The table lists 8 sheets that contain indium with their band gap and ionisation energy. All values were calculated with LDA in VASP. Before these calculations, all structures had been relaxed with PBE+D3(BJ).

| crystal | form | band gap (eV) | ionisation energy (eV) |
|---|---|---|---|
| GaInSe2 | 4 layers | 0.562 | 5.683 |
| GaInTeSe | 2 layers | 0.753 | 5.384 |
| In2NCl | single layer | 0.962 | 5.869 |
| InS | turned 180°, S over a hollow | 1.175 | 6.250 |
| GaInSeS | single layer | 1.200 | 6.042 |
| GaInS2 | 2 layers | 1.384 | 6.116 |
| InSe | single layer | 1.526 | 6.222 |
| InBrO | 2 layers | 2.042 | 7.335 |

The ionisation energy and the band gap tend to rise together. A higher ionisation energy usually comes with a larger band gap. Among the departures from this tendency is InS. Its ionisation energy of 6.250 eV exceeds the 6.116 eV of GaInS2, whereas its band gap (1.175 eV) is smaller than the 1.384 eV found for GaInS2.

The band gap ranges from 0.562 eV for GaInSe2 to 2.042 eV for InBrO. Split the table in two. The 4 crystals that contain gallium have a mean band gap of 0.975 eV. The remaining ones average 1.426 eV.